Each row is one of 15 crystals of space group Pmm2. The columns hold density of states near the Fermi level, formation energy, density and mean nearest-neighbour distance. The values come from PBEsol calculations run in VASP 6.6.1.

```
crystal      DOS within 0.2 eV of the Fermi level (states/eV per atom)  formation energy (eV/atom)  density (g/cm³)  mean nearest-neighbour distance (Å)
Sn5C3                                                            0.162                      0.7764            6.744                                2.280
Cu5AgPtRu                                                        0.545                      0.1202           11.690                                2.511
LuZrHf2                                                          0.779                      0.0313           11.319                                3.131
Cu7Pd                                                            0.327                     -0.0197            9.659                                2.508
In2CuAg5                                                         0.320                     -0.0322           10.114                                2.845
HfAg5Sn2                                                         0.427                     -0.0433           10.607                                2.916
TaWC2                                                            0.609                     -0.2234           14.937                                2.205
TaVNi6                                                           0.763                     -0.3109           10.676                                2.454
Zn3In2Pt3                                                        0.312                     -0.3293           13.001                                2.670
Ti2TaWSi4                                                        0.447                     -0.4000            8.016                                2.609
Ti2Nb2Si3Ge                                                      0.506                     -0.4787            5.998                                2.556
Zr2HfTiSi4                                                       0.407                     -0.6010            6.428                                2.652
BaNiTeS                                                          0.591                     -1.0322            5.982                                2.609
Ti3TaN4                                                          0.654                     -1.5405            8.016                                2.146
HfTi2TaN4                                                        0.414                     -1.7204           10.470                                2.148
```

The density of states near the Fermi level ranges from 0.162 states/eV per atom for Sn5C3 to 0.779 states/eV per atom for LuZrHf2. The densities of states near the Fermi level and the densities in this table are not clearly related. Zr2HfTiSi4 and HfTi2TaN4 share almost the same density of states near the Fermi level: 0.407 states/eV per atom against 0.414 states/eV per atom. Their density differs clearly: 6.428 g/cm³ against 10.470 g/cm³.